This table holds 8 crystals of space group C2/m. Its columns give the Young's modulus and formation energy. All values came from SevenNet-l3i5 calculations in SevenNet.

```
crystal    Young's modulus (GPa)  formation energy (eV/atom)
Sc6AlN7                      335                       −1.80
Sc5Al2Sb7                     46                       −0.62
In4PClO4                      76                       −1.10
Bi4PClO4                      60                       −0.93
Sr4ScNbO8                    161                       −2.96
NiPdTe4                       42                       −0.30
LuZrPt4                      133                       −1.08
Li2AlGaO4                    194                       −2.34
```

The formation energy ranged from −2.96 eV/atom for Sr4ScNbO8 to −0.30 eV/atom for NiPdTe4. We saw a tendency in the table. Where the formation energy was higher, the Young's modulus was mostly lower. The tendency failed for Sc6AlN7 and Sr4ScNbO8. Sc6AlN7 had a higher formation energy (−1.80 eV/atom against −2.96 eV/atom). But its Young's modulus of 335 GPa was higher than the 161 GPa of Sr4ScNbO8. The 4 crystals that contain oxygen had a mean formation energy of −1.83 eV/atom. The others averaged −0.95 eV/atom.